**Debye temperature, mean nearest-neighbour distance and shear modulus of crystals that contain oxygen**

We used SevenNet 0.13.0 with SevenNet-l3i5 to calculate the Debye temperature, mean nearest-neighbour distance and shear modulus of 16 crystals that contain oxygen. The table shows the values.

```json
[
  {"crystal": "LaYNb2O8", "structure": "P2", "elastic Debye temperature (K)": 436, "mean nearest-neighbour distance (Å)": 2.01, "shear modulus (GPa)": 54.1},
  {"crystal": "TaNbAl2O8", "structure": "I-4", "elastic Debye temperature (K)": 438, "mean nearest-neighbour distance (Å)": 1.84, "shear modulus (GPa)": 49.6},
  {"crystal": "LaYHf2O7", "structure": "Imma", "elastic Debye temperature (K)": 470, "mean nearest-neighbour distance (Å)": 2.14, "shear modulus (GPa)": 88.3},
  {"crystal": "BaSrZr2O6", "structure": "Pmn2_1", "elastic Debye temperature (K)": 494, "mean nearest-neighbour distance (Å)": 2.23, "shear modulus (GPa)": 75.5},
  {"crystal": "Li4SnS3O", "structure": "Cmc2_1", "elastic Debye temperature (K)": 330, "mean nearest-neighbour distance (Å)": 2.16, "shear modulus (GPa)": 18.0},
  {"crystal": "Zr2S3O", "structure": "Pmc2_1", "elastic Debye temperature (K)": 418, "mean nearest-neighbour distance (Å)": 2.41, "shear modulus (GPa)": 50.9},
  {"crystal": "LaYTa2O8", "structure": "C2", "elastic Debye temperature (K)": 396, "mean nearest-neighbour distance (Å)": 1.99, "shear modulus (GPa)": 59.1},
  {"crystal": "Ca2TiVO6", "structure": "P4/mmm", "elastic Debye temperature (K)": 625, "mean nearest-neighbour distance (Å)": 2.09, "shear modulus (GPa)": 70.9},
  {"crystal": "LiInO", "structure": "P4/mmm", "elastic Debye temperature (K)": 419, "mean nearest-neighbour distance (Å)": 2.16, "shear modulus (GPa)": 51.6},
  {"crystal": "SrAl2Ge2O8", "structure": "P-3", "elastic Debye temperature (K)": 423, "mean nearest-neighbour distance (Å)": 1.81, "shear modulus (GPa)": 34.6},
  {"crystal": "ScAlO3", "structure": "cubic perovskite", "elastic Debye temperature (K)": 811, "mean nearest-neighbour distance (Å)": 1.97, "shear modulus (GPa)": 111.6},
  {"crystal": "SrHfO2F2", "structure": "R3m", "elastic Debye temperature (K)": 373, "mean nearest-neighbour distance (Å)": 2.19, "shear modulus (GPa)": 48.8},
  {"crystal": "YGaCu2O4", "structure": "Imm2", "elastic Debye temperature (K)": 388, "mean nearest-neighbour distance (Å)": 1.91, "shear modulus (GPa)": 41.0},
  {"crystal": "TiMn2SnO6", "structure": "R3", "elastic Debye temperature (K)": 447, "mean nearest-neighbour distance (Å)": 2.02, "shear modulus (GPa)": 48.2},
  {"crystal": "Ga2O3", "structure": "R-3c", "elastic Debye temperature (K)": 565, "mean nearest-neighbour distance (Å)": 1.95, "shear modulus (GPa)": 82.8},
  {"crystal": "MgAl4SnO8", "structure": "C2/m", "elastic Debye temperature (K)": 625, "mean nearest-neighbour distance (Å)": 1.91, "shear modulus (GPa)": 71.8}
]
```

- In general, a higher shear modulus goes with a higher Debye temperature, with some exceptions.
- LaYTa2O8 and TiMn2SnO6 go against this tendency. The shear modulus of LaYTa2O8 is higher (59.1 GPa against 48.2 GPa), yet its Debye temperature is lower (396 K against 447 K).
- At 111.6 GPa, the shear modulus of ScAlO3 is the highest in the set. The shear modulus of Li4SnS3O is the lowest, at 18.0 GPa.

These calculations do not show whether all of these crystals can be made. Some exist only on paper.